## Comparing crystals that contain copper by bulk modulus and Young's modulus

The following table holds results for 11 crystals that contain copper, namely their bulk modulus and Young's modulus. These were computed with PET-OMat-S in UPET 0.3.1. The mean atomic mass is taken from the formula of each crystal and does not come from the calculations.

| crystal | bulk modulus (GPa) | mean atomic mass (u) | Young's modulus (GPa) |
|---|---|---|---|
| ZnFeCuMo (P4mm) | 155.8 | 70.2 | 155.51 |
| Al3Cu3Ru4 (C2/m) | 179.8 | 67.6 | 183.07 |
| AlInFe2Cu2 (P-6m2) | 110.9 | 63.4 | 100.80 |
| Al5Cu3Ag2 (C2/m) | 95.5 | 54.1 | 103.07 |
| Co2Cu3 (Immm) | 160.8 | 61.7 | 162.07 |
| AlCu (P4/mmm) | 111.5 | 45.3 | 104.42 |
| CeYZn2Cu2P4 (Pm) | 84.3 | 61.1 | 102.68 |
| MnInNiCu (P4/nmm) | 118.3 | 73.0 | 87.14 |
| K4CrCuS4 (I222) | 25.5 | 40.0 | 27.83 |
| Al3CoNiCu (P3m1) | 148.6 | 43.7 | 163.13 |
| FeCuBC (Amm2) | 160.4 | 35.6 | 160.70 |

The two ends of the Young's modulus column are Al3Cu3Ru4, whose value of 183.07 GPa is the highest, and K4CrCuS4, whose value of 27.83 GPa is the lowest. As a general tendency, the bulk modulus and the Young's modulus rise together: crystals whose bulk modulus is higher usually have a higher Young's modulus. Al5Cu3Ag2 and MnInNiCu are one counterexample. The bulk modulus of MnInNiCu (118.3 GPa) is higher than that of Al5Cu3Ag2 (95.5 GPa), but the Young's modulus of MnInNiCu (87.14 GPa) is lower than that of Al5Cu3Ag2 (103.07 GPa).